Refractive index at 193 nm and minimum direct gap of crystals of three elements

For 9 crystals of three elements, the refractive index at 193 nm and minimum direct gap were calculated with HSE06 using VASP, and the results are collected in the table below.

```
crystal,refractive index at 193 nm,minimum direct gap (eV)
MgSiO3 (Cmcm),1.845,7.1
VAuO3 (R-3),1.887,1.6
SrSnO3 (I4/mcm),2.089,3.5
InAgSe2 (I-42d),2.268,1.0
AgNbO3 (P4mm),2.358,3.2
Si5SnN8 (Pm),2.426,4.8
Li3NbO4 (I-43m),2.942,5.7
LiNbO3 (P4mm),2.965,4.2
ScB3N4 (P-43m),3.267,4.8
```

For this set of crystals, the minimum direct gap neither rises nor falls consistently with the refractive index at 193 nm.